Mean nearest-neighbour distance, formation energy and density of crystals of space group P6_3/mmc

For 7 crystals of space group P6_3/mmc, we calculated the mean nearest-neighbour distance, formation energy and density with PET-OMat-S, using UPET. The results are collected in the following table.

```
crystal	mean nearest-neighbour distance (Å)	formation energy (eV/atom)	density (g/cm³)
CePdAs	2.748	-1.121	8.261
V4AlN3	2.103	-0.947	5.497
Zr2TlC	2.534	-0.662	8.854
HfNi2Sb	2.589	-0.542	10.923
TiAlAu	2.672	-0.528	9.136
Al3Ag	2.663	0.170	4.245
TaSi	2.495	0.249	8.277
```

Looking at the formation energy column, the values range from -1.121 eV/atom for CePdAs up to 0.249 eV/atom for TaSi. In this table, the formation energy and the mean nearest-neighbour distance show no clear relation.